## Table of electron affinity, ionisation energy and minimum direct gap for films that contain yttrium

The table below lists the electron affinity, ionisation energy and minimum direct gap of 8 films that contain yttrium, calculated with PBEsol in VASP. The geometries used here come from an earlier relaxation with PBE.

| crystal | crystal structure | film | electron affinity (eV) | ionisation energy (eV) | minimum direct gap (eV) |
|---|---|---|---|---|---|
| YSc2N3(010) | Immm | 4.7 Å | 2.73 | 3.180 | 0.447 |
| YN(001) | rock salt | 12.3 Å | 3.13 | 3.288 | 0.153 |
| YAlN2(11-20) | R3m | 6.8 Å | 2.17 | 3.580 | 1.453 |
| YAl3N4(100) | C2/m | 14.8 Å | 2.58 | 3.726 | 1.183 |
| Y2O3(0001) | R-3c | 7.6 Å | 1.29 | 4.010 | 2.947 |
| Y2HfO5(001) | Cmcm | 5.4 Å | 1.49 | 4.083 | 2.857 |
| YIn2N3(010) | Immm | 9.7 Å | 3.83 | 4.159 | 0.324 |
| YSc2AlN4(110) | – | 10 Å, Al at the surface | 4.30 | 4.687 | 0.384 |

A larger electron affinity mostly goes with a smaller minimum direct gap in this table. Compare YSc2AlN4(110) and YN(001): the electron affinity is 4.30 eV for YSc2AlN4(110) and 3.13 eV for YN(001), so YSc2AlN4(110) has the larger electron affinity. Its minimum direct gap, however, is larger: 0.384 eV against 0.153 eV. The minimum direct gap ranges from 0.153 eV for YN(001) to 2.947 eV for Y2O3(0001).